Listed below are 9 crystals that contain oxygen together with their mean nearest-neighbour distance, band gap and formation energy. The values come from AM05 calculations performed in SIESTA.

| crystal | mean nearest-neighbour distance (Å) | band gap (eV) | formation energy (eV/atom) |
|---|---|---|---|
| LaLuNb2O8 (I-4) | 1.96 | 3.77 | -3.247 |
| ZrSi3O8 (P3m1) | 1.65 | 5.09 | -2.799 |
| SiO2 (rutile) | 1.77 | 5.20 | -2.755 |
| SrHfCuO4 (I4mm) | 2.05 | 0.00 | -2.436 |
| Mg3ZnO4 (R3m) | 2.12 | 2.52 | -2.361 |
| Mg3Zn5O8 (Pm) | 1.98 | 1.43 | -1.958 |
| Ti4SN4O (Cm) | 1.91 | 1.78 | -1.682 |
| CoAsO3 (P4mm) | 1.89 | 0.00 | -0.722 |
| NaO (P4_2/mmc) | 2.15 | 0.00 | -0.716 |

A larger band gap usually goes with a lower formation energy in this table. Ti4SN4O and SrHfCuO4 run counter to this tendency. Ti4SN4O has the larger band gap of the two, 1.78 eV against 0.00 eV, but a higher formation energy, -1.682 eV/atom against -2.436 eV/atom. Among the crystals listed, NaO has the highest formation energy, at -0.716 eV/atom, while LaLuNb2O8 has the lowest, at -3.247 eV/atom.

Calculations of this type leave open whether all of these crystals can be made, and a number of them exist only on paper.